For 6 crystals of space group P3m1, the band gap and effective hole mass were calculated with LDA using FLEUR MaX-R8.1, and the results are given in the table. The geometries used here had been obtained beforehand by relaxation with PBEsol. The mean atomic mass is not a result of the calculations but follows directly from the chemical formula.

| crystal | mean atomic mass (u) | band gap (eV) | hole mass (mₑ) |
|---|---|---|---|
| LaAlInN3 | 53.79 | 0.52 | 0.6 |
| CdSiCS | 46.14 | 0.52 | 0.4 |
| Al2AsP | 39.96 | 1.59 | 0.3 |
| Zn2BeS3 | 39.33 | 2.64 | 0.4 |
| Al3InN4 | 31.47 | 1.45 | 0.7 |
| GaBN2 | 27.14 | 3.39 | 0.7 |

When the table is divided into the 3 crystals that contain aluminium and the others, mean band gaps of 1.19 eV and 2.18 eV are found, respectively. In most cases, the mean atomic mass is lower where the band gap is larger. An exception to this tendency is provided by Al2AsP and Al3InN4: Al2AsP has the larger band gap of the two (1.59 eV against 1.45 eV), yet its mean atomic mass (39.96 u) is higher than that of Al3InN4 (31.47 u).